Volumes per atom of crystals of space group R3

The table below lists the volumes per atom of 7 crystals of space group R3, calculated with PBE in CP2K 2026.2. The mean atomic mass depends only on the formula, so it is not a result of the calculations.

```
crystal    volume per atom (Å³)  mean atomic mass (u)
ScAl3O6                   9.478                  22.2
Li2TaVO6                 10.274                  34.2
ScGa3O6                  10.625                  35.0
Mg2GeSnO6                11.133                  33.6
Lu2GaInO6                12.852                  63.0
ScIn3O6                  13.066                  48.5
Na2NbBiO6                13.159                  44.4
```

There is a general trend for the volume per atom and the mean atomic mass to rise together, although it does not hold for every crystal. Na2NbBiO6 goes against the trend when set beside Lu2GaInO6. Its volume per atom is larger, 13.159 Å³ against 12.852 Å³, while its mean atomic mass is lower, 44.4 u against 63.0 u.

It is worth remembering that PBE usually gives slightly larger volumes than measured, and therefore slightly low densities.